### Maximum shift of a host atom, outward shift of the neighbours and defect formation energy across point defects in crystals that contain germanium

The table lists the maximum shift of a host atom, outward shift of the neighbours and defect formation energy of 7 point defects in crystals that contain germanium, calculated with LDA in CP2K.

```
crystal	crystal structure	defect	max. shift of a host atom (Å)	mean outward shift of neighbours (Å)	defect formation energy (eV)
Si11Ge3	R3m	Si vacancy (site 9 of 11), cell of 41 atoms	1.91	-0.6	2.784
SiGe5	Imm2	Ge vacancy (next to 3 Ge and 1 Si), cell of 29 atoms	0.44	-0.3	2.939
GeSb4Te7	P-3m1	Ge-on-Te antisite (site 4 of 4), cell of 36 atoms	0.21	-0.2	1.475
Ge7Sn	Pmn2_1	Ge-on-Sn antisite, cell of 32 atoms	0.13	-0.1	0.282
Ge2Sb2Te5	P-3m1	Sb-on-Te antisite (next to 6 Ge), cell of 36 atoms	0.08	-0.1	0.592
Ge2SbAsTe5	P3m1	As-on-Ge antisite (site 2 of 2), cell of 36 atoms	0.07	0.0	0.589
GeBi2Sb2Te7	P3m1	Bi-on-Sb antisite (site 1 of 2), cell of 36 atoms	0.06	0.0	-0.208
```

In this set, the defect formation energy is highest for the Ge vacancy in SiGe5 (2.939 eV) and lowest for the Bi-on-Sb antisite in GeBi2Sb2Te7 (-0.208 eV). Crystals with a larger outward shift of the neighbours tend to have a lower defect formation energy. Despite an outward shift of the neighbours of -0.3 Å, larger than the -0.6 Å of the Si vacancy in Si11Ge3, the Ge vacancy in SiGe5 has a defect formation energy of 2.939 eV, which is higher than the 2.784 eV of the Si vacancy in Si11Ge3.